### Point defects in crystals that contain indium: density of states near the Fermi level, distance to the site's neighbours and change in volume per atom

What this table holds is the density of states near the Fermi level, distance to the site's neighbours and change in volume per atom of 14 point defects in crystals that contain indium. None of it is measured: every value comes from PBE calculations run in Quantum ESPRESSO.

| crystal | crystal structure | defect | DOS within 0.4 eV of the Fermi level (states/eV per atom) | mean distance to neighbours (Å) | change in volume (%) |
|---|---|---|---|---|---|
| AlInSbP | P3m1 | 25% Mg | 0.149 | 2.6670 | -3.040 |
| Na5In3O4 | Pmm2 | 16.7% Pb | 0.111 | 2.4641 | 2.914 |
| In2Pt | antifluorite | Al-doped, cell of 24 atoms | 0.430 | 2.6692 | -1.301 |
| InAu | P4/mmm | Pd-doped, cell of 32 atoms | 0.327 | 2.9847 | -0.774 |
| CaIn2 | P6_3/mmc | La-doped, cell of 36 atoms | 0.251 | 3.5600 | 0.429 |
| TaInSe2 | P-6m2 | 25% Ga | 0.430 | 3.3307 | -1.256 |
| LiIn2Ru | Heusler | Pb-doped, cell of 32 atoms | 0.514 | 2.8349 | 0.715 |
| SrIn2 | P6_3/mmc | K-doped, cell of 24 atoms | 0.219 | 3.6671 | 0.707 |
| LaIn3 | Cu3Au type | Ba-doped, cell of 32 atoms | 0.489 | 3.4588 | 1.706 |
| Zr3HfIn6Au6 | I-42m | 16.7% Sn | 0.577 | 3.1139 | 0.201 |
| In | I4/mmm | 3.7% Ga | 0.462 | 3.3371 | -0.961 |
| Sr2InPd2 | C2/c | 25% Ag | 0.528 | 2.8824 | 2.931 |
| GaInAsN | R3m | Cd-doped, cell of 28 atoms | 0.128 | 2.3763 | -0.223 |
| La6In2CO | P4/mmm | 16.7% Ba | 0.688 | 2.6873 | 3.670 |

Sorting by distance to the site's neighbours leaves the densities of states near the Fermi level scattered, so for this set there is no clear link between them. For AlInSbP with 25% Mg and La6In2CO with 16.7% Ba the distance to the site's neighbours barely differs (2.6670 Å, 2.6873 Å), whereas the density of states near the Fermi level clearly does (0.149 states/eV per atom, 0.688 states/eV per atom).